Below are 6 crystals of space group I-42d with their densities of states near the Fermi level. The values come from r2SCAN+rVV10 calculations in VASP. All structures were first relaxed using r2SCAN. The mean atomic mass column is obtained from the formula, not from the calculations.

```
crystal  DOS within 0.2 eV of the Fermi level (states/eV per atom)  mean atomic mass (u)
Sn3Bi                                                        0.460                141.28
Sn3Sb                                                        0.447                119.47
BSi2Sb                                                       0.047                 47.19
GeSn3                                                        0.481                107.19
InSn3                                                        0.403                117.74
SiSn3                                                        0.478                 96.05
```

Of all the entries, GeSn3 has the highest density of states near the Fermi level, at 0.481 states/eV per atom. The lowest is that of BSi2Sb, at 0.047 states/eV per atom. The density of states near the Fermi level does not follow the mean atomic mass in any evident way in these data.